**Calculated substitution energy and distance to the site's neighbours of aluminium-doped crystals**

For 14 aluminium-doped crystals, the substitution energy and distance to the site's neighbours were calculated with PET-OMat-S+D3(BJ). The program used was UPET. The table below shows the results.

| crystal | crystal structure | defect | substitution energy (eV) | mean distance to neighbours (Å) |
|---|---|---|---|---|
| ZnO | zinc blende | Al-doped, cell of 32 atoms | −2.853 | 1.81 |
| Y2Ge2O7 | Fd-3m | Al-doped, cell of 44 atoms | −2.075 | 1.93 |
| MgZnO2 | P2 | Al-doped, cell of 32 atoms | −1.750 | 1.96 |
| GaIn2N3 | P3m1 | Al-doped, cell of 36 atoms | −1.622 | 1.97 |
| SiS2 | Ibam | Al-doped, cell of 48 atoms | −0.170 | 2.25 |
| Zn3In2S6 | P3m1 | Al-doped, cell of 33 atoms | 0.337 | 2.29 |
| GaS | P6_3/mmc | Al-doped, cell of 32 atoms | −0.462 | 2.34 |
| Ga4TeSeS2 | P3m1 | Al-doped, cell of 32 atoms | −0.478 | 2.37 |
| InBP2 | P-4m2 | Al-doped, cell of 32 atoms | −1.786 | 2.40 |
| WMoTe2S2 | P-6m2 | Al-doped, cell of 24 atoms | 1.561 | 2.44 |
| CoSi | P2_13 | Al-doped, cell of 32 atoms | 0.109 | 2.54 |
| PtSn2Se6 | P-3m1 | Al-doped, cell of 36 atoms | −0.774 | 2.60 |
| Cd4Te3S | Pmm2 | Al-doped, cell of 32 atoms | 0.107 | 2.64 |
| InSe | R3m | Al-doped, cell of 28 atoms | 3.031 | 2.84 |

In general, the distance to the site's neighbours is larger where the substitution energy is higher, although there are exceptions. Compare Al-doped Zn3In2S6 and Al-doped PtSn2Se6. Al-doped Zn3In2S6 has the higher substitution energy, 0.337 eV against −0.774 eV. Its distance to the site's neighbours, however, is smaller: 2.29 Å against 2.60 Å. Of all crystals in the table, Al-doped InSe has the highest substitution energy and Al-doped ZnO the lowest. For the 3 crystals that contain oxygen, the mean substitution energy is −2.226 eV, compared with −0.013 eV for the others.